## The bulk modulus and elastic constant C11 of selected crystals that contain nickel, as calculated

The data set covers 10 crystals that contain nickel. For each of them the bulk modulus and elastic constant C11 were calculated in MACE with MACE-MPA-0, and the results are listed in the table.

| crystal | structure | bulk modulus (GPa) | C11 (GPa) |
|---|---|---|---|
| NiPdPt | P3m1 | 199.8 | 316 |
| CoNiCu2 | P4mm | 159.0 | 285 |
| GaNi3Bi | P-6m2 | 112.2 | 167 |
| NiPtSi | P3m1 | 165.9 | 267 |
| In2NiCu2Au | P3m1 | 111.1 | 166 |
| NiMo3 | Cu3Au type | 254.5 | 302 |
| YNi3 | Cu3Au type | 129.0 | 187 |
| ZnNi3Ru2 | P4/mmm | 211.3 | 334 |
| LaNiBP | P4/nmm | 99.7 | 171 |
| Ni2CuRu | R3m | 205.6 | 364 |

Of all entries, Ni2CuRu has the highest elastic constant C11, at 364 GPa, while In2NiCu2Au has the lowest elastic constant C11, at 166 GPa. The elastic constants C11 and bulk moduli in the table broadly rise together, so that a crystal with a higher elastic constant C11 usually also has a higher bulk modulus. Set against NiMo3, Ni2CuRu breaks the pattern: with 364 GPa its elastic constant C11 is higher than the 302 GPa of NiMo3, but with 205.6 GPa its bulk modulus is lower than the 254.5 GPa of NiMo3.